### Table: elastic constant C11 and density of crystals that contain silver

The table below lists the elastic constant C11 and density of 10 crystals that contain silver, all calculated with PET-MAD-S 1.6 in UPET.

\begin{tabular}{lrrr}
\hline
crystal & structure & C11 (GPa) & density (g/cm³) \\
\hline
ScAg2Au & Heusler & 83.55 & 10.524 \\
K2AgI3 & P-3m1 & 20.76 & 4.126 \\
BeAg2SnS4 & I-42m & 74.51 & 4.628 \\
AlAgTe2 & R-3m & 100.95 & 6.499 \\
AgIrRuMo & P3m1 & 397.43 & 13.774 \\
YAgS2 & P-42\_1m & 111.13 & 4.938 \\
KAgBr2 & P-3m1 & 38.54 & 4.340 \\
K5AgTe3 & P-62m & 24.65 & 2.890 \\
BaAg4SbP & R3m & 97.23 & 7.420 \\
Ag3Sn & Cu3Au type & 87.37 & 9.667 \\
\hline
\end{tabular}

The density ranged from 2.890 g/cm³ for K5AgTe3 up to 13.774 g/cm³ for AgIrRuMo. The table showed a tendency for the density to be higher in crystals whose elastic constant C11 was higher. One case ran the other way: YAgS2, with the higher elastic constant C11 (111.13 GPa against 83.55 GPa for ScAg2Au), had a density of 4.938 g/cm³, lower than the 10.524 g/cm³ of ScAg2Au. The comparison of AlAgTe2 with Ag3Sn likewise gave an exception. With 100.95 GPa, AlAgTe2 had the higher elastic constant C11 (87.37 GPa for Ag3Sn), but its density (6.499 g/cm³) was lower than that of Ag3Sn (9.667 g/cm³). The mean density was 3.785 g/cm³ among the 3 crystals that contain potassium and 8.207 g/cm³ among the rest.